The numbers below are calculated, not measured. They give maximum atomic spin moments for 10 crystals of space group Im-3, from PBE runs in Quantum ESPRESSO. I didn't calculate the mean atomic mass. It's taken from the formula of each crystal.

```
crystal      max. spin moment of an atom (μB)  mean atomic mass (u)
CaMn4Cu3O12                              2.28                    32
SrFe4Sb12                                0.61                   104
BaFe4Sb12                                0.60                   107
CaCu3Ru4O12                              0.57                    41
CaTi4Cu3O12                              0.56                    31
SrCu3Ru4O12                              0.54                    44
BaCu3Ru4O12                              0.52                    46
LaFe4Sb12                                0.33                   107
LaFe4As12                                0.15                    74
CaV4Cu3O12                               0.10                    31
```

The maximum atomic spin moment ranges from 0.10 μB for CaV4Cu3O12 to 2.28 μB for CaMn4Cu3O12. I looked for a relation between mean atomic mass and maximum atomic spin moment. In this table there isn't a clear one. The series CaCu3Ru4O12 0.57 μB, SrCu3Ru4O12 0.54 μB, BaCu3Ru4O12 0.52 μB changes just one element, down a group. The maximum atomic spin moment drops each time.